Crystals that contain silicon: shear modulus, mean nearest-neighbour distance, density and bulk modulus

The table holds calculated shear modulus, mean nearest-neighbour distance, density and bulk modulus. It covers 12 crystals that contain silicon. The method is PBE, and the program is GPAW.

\begin{tabular}{lrrrr}
\hline
crystal & shear modulus (GPa) & mean nearest-neighbour distance (Å) & density (g/cm³) & bulk modulus (GPa) \\
\hline
Si3Sn (Fmm2) & 36.20 & 2.435 & 3.34 & 64 \\
HfPtSi (half-Heusler) & 64.70 & 2.645 & 11.71 & 161 \\
SiGeSnO6 (P1) & 20.18 & 1.724 & 3.83 & 31 \\
Si3Ge (Fmm2) & 44.24 & 2.383 & 2.90 & 75 \\
IrSi (P2\_13) & 85.02 & 2.486 & 13.48 & 248 \\
SnSiO4 (Cmmm) & 123.14 & 1.858 & 5.71 & 224 \\
Be2SiGeAs4 (I-4) & 54.31 & 2.307 & 4.37 & 73 \\
SrSi2 (I4\_1/amd) & 37.42 & 2.628 & 3.45 & 53 \\
WSi2 (I4/mmm) & 189.29 & 2.616 & 9.69 & 219 \\
Si5Sn3 (Pm) & 42.03 & 2.455 & 4.01 & 63 \\
VWSi2Ge2 (Cmmm) & 141.02 & 2.617 & 8.48 & 175 \\
ZrSi (rock salt) & 46.29 & 2.698 & 5.04 & 114 \\
\hline
\end{tabular}

The shear modulus ranges from 20.18 GPa for SiGeSnO6 to 189.29 GPa for WSi2. Crystals with a higher bulk modulus mostly have a higher shear modulus as well. Compare IrSi with WSi2. The bulk modulus of IrSi, 248 GPa, is higher than the 219 GPa of WSi2. The shear modulus of IrSi, 85.02 GPa, is lower than the 189.29 GPa of WSi2. This goes against the tendency.